Calculations with r2SCAN in VASP 6.6.1 provide the formation energy and mean nearest-neighbour distance of the 11 crystals that contain indium compiled below.

```
crystal      structure  formation energy (eV/atom)  mean nearest-neighbour distance (Å)
AlGa4InN6         P3m1                     -0.6995                                1.949
GaIn2As2P5         R3m                     -0.0532                                2.412
GaIn3Te3Se        Immm                     -0.3700                                2.947
InAgSe2         Pmn2_1                     -0.4646                                2.569
YSc2InN4            Cm                     -1.5561                                2.272
Ga3In3Sb5As         Cm                     -0.2410                                2.648
AlIn3SbAsP2         Pm                     -0.3369                                2.539
In4NiAg6Au          Cm                     -0.0352                                2.834
AlGa2In2P5        C222                     -0.4816                                2.412
RbKInAgCl6       F-43m                     -1.6000                                2.767
LiInSe2           R-3m                     -0.9920                                2.774
```

Among the entries, the highest formation energy belongs to In4NiAg6Au, at -0.0352 eV/atom, and the lowest to RbKInAgCl6, at -1.6000 eV/atom. No clear relation between formation energy and mean nearest-neighbour distance is apparent in this table. Averaged over the 3 crystals that contain arsenic, the formation energy is -0.2104 eV/atom. For the remaining crystals, the mean is -0.7749 eV/atom.

It should be kept in mind that such calculations do not show whether every crystal listed can be made. Some have so far been described only on paper.